The table lists density of states near the Fermi level, volume per atom and density for 8 crystals that contain antimony. I calculated every value with r2SCAN+SOC, running the unnamed code.

```
crystal       structure  DOS within 0.2 eV of the Fermi level (states/eV per atom)  volume per atom (Å³)  density (g/cm³)
La3Sb2S           P-3m1                                                      0.360                 31.87            6.011
Y3Sb2S            P-3m1                                                      0.278                 26.83            5.593
In2AuSb3          P-3m1                                                      0.484                 26.65            8.223
In2BSb3           P-3m1                                                      0.426                 24.56            6.825
Sc3Sb2S           P-3m1                                                      0.333                 22.66            5.012
Sr2Ti2Sb2OF2     I4/mmm                                                      0.405                 19.65            5.337
In2Ni3Sb         P6/mmm                                                      0.655                 17.04            8.567
Ti3SbO2           P-3m1                                                      0.802                 12.85            6.403
```

In terms of density, the range runs from 5.012 g/cm³ for Sc3Sb2S up to 8.567 g/cm³ for In2Ni3Sb. There is a tendency for a higher density to come with a higher density of states near the Fermi level. In2AuSb3 doesn't follow this. Its density is higher than that of Ti3SbO2 (8.223 g/cm³ against 6.403 g/cm³), yet its density of states near the Fermi level, 0.484 states/eV per atom, is lower than the 0.802 states/eV per atom of Ti3SbO2. The 3 crystals that contain indium have a mean density of 7.872 g/cm³, and the others one of 5.671 g/cm³.